### Computed values of density and volume per atom for crystals of space group P1 that contain nitrogen

For 10 crystals of space group P1 that contain nitrogen, the density and volume per atom were calculated with PBE, using VASP. The results are given in the table below. The mean atomic mass is given by the formula of each crystal and does not come from the calculations.

| crystal | density (g/cm³) | volume per atom (Å³) | mean atomic mass (u) |
|---|---|---|---|
| Ta2SN4 | 5.95 | 17.9 | 64 |
| AlGa3N2 | 5.13 | 14.2 | 44 |
| AlIn2N3 | 5.91 | 14.0 | 50 |
| Y3AlN4 | 5.25 | 13.8 | 44 |
| Zr3AlN3 | 6.23 | 13.1 | 49 |
| Al3Si2N3 | 2.96 | 12.6 | 22 |
| TaN | 14.99 | 10.8 | 97 |
| Si3N4 | 3.11 | 10.7 | 20 |
| Al2InN3 | 5.87 | 9.9 | 35 |
| VN2 | 5.68 | 7.7 | 26 |

Crystals with a higher density tend to have a higher mean atomic mass as well. The tendency does not hold for every pair. For VN2, the density is higher than for AlGa3N2 (5.68 g/cm³ and 5.13 g/cm³), but the mean atomic mass is lower (26 u and 44 u). Although its atoms are heavier, AlGa3N2 is the less dense of the two. The reason is that they take up more room, with a volume per atom of 14.2 Å³ against 7.7 Å³ for VN2. Of all crystals listed, TaN has the highest density (14.99 g/cm³), while Al3Si2N3 has the lowest (2.96 g/cm³).